## Band gaps for crystals of space group C2 that contain oxygen

The band gaps below were calculated for 15 crystals of space group C2 that contain oxygen with HSE06@PBE, using GPAW 26.7.0. Structures were relaxed beforehand with PBE. The column of mean atomic mass follows directly from each formula.

```
crystal      band gap (eV)  mean atomic mass (u)
AlInHgSe2O2            1.7                  76.0
RbKBi2O4               3.1                  75.8
RbNaBi2O4              3.1                  73.8
RbLiBi2O4              3.3                  71.8
GePb2O6                1.3                  64.8
LuYTa2O8               5.9                  62.8
Lu2TaNbO8              5.7                  62.6
HfSiSn2O8              4.9                  47.7
HfSiGe2O8              6.1                  40.0
Zr2GeO6                6.2                  39.0
Mg3ZnGe4O12            4.1                  31.0
SrZrAl6O12             5.3                  26.6
NaYC2O6                6.8                  23.2
Si2GeCO8               6.5                  22.4
SiO2                   7.5                  20.0
```

The band gap is largest for SiO2, at 7.5 eV, and smallest for GePb2O6, at 1.3 eV. As mean atomic mass rises, band gap mostly falls. Against this tendency, the mean atomic mass of LuYTa2O8 exceeds that of Mg3ZnGe4O12 (62.8 u against 31.0 u), while its band gap is larger: 5.9 eV against 4.1 eV. Mean band gap: 6.2 eV for the 4 crystals that contain silicon, 4.2 eV for the rest.